Below are the band gap, mean nearest-neighbour distance and density of 7 crystals that contain selenium. All values come from calculations with PBE in VASP 6.6.1.

| crystal | structure | band gap (eV) | mean nearest-neighbour distance (Å) | density (g/cm³) |
|---|---|---|---|---|
| Ni2SeS | R-3m | 0.000 | 2.38 | 6.6 |
| Sb4Te5Se | Cm | 0.267 | 2.98 | 6.0 |
| LiPSe2 | P4/mmm | 0.000 | 2.60 | 4.5 |
| Zn5Sn2SeS6 | R3m | 0.223 | 2.43 | 4.2 |
| Mg2PbSeS2 | P3m1 | 1.570 | 2.57 | 3.9 |
| Mg5CdTe3Se2S | Cm | 1.386 | 2.62 | 3.7 |
| Mg2TeSe | P-4m2 | 1.941 | 2.67 | 3.5 |

- The density mostly runs against the band gap: crystals with a larger band gap generally show a lower density.
- An exception can be seen in Sb4Te5Se and LiPSe2. With a band gap of 0.267 eV against 0.000 eV, Sb4Te5Se has the larger band gap, and still its density is higher: 6.0 g/cm³ against 4.5 g/cm³ for LiPSe2.
- Of the crystals in the table, Ni2SeS has the highest density (6.6 g/cm³) and Mg2TeSe has the lowest density (3.5 g/cm³).
- Averaged over the 3 crystals that contain magnesium, the density comes to 3.7 g/cm³, compared with 5.3 g/cm³ for the rest.

With PBE, the calculated volumes are usually slightly too large, so the densities come out slightly too low.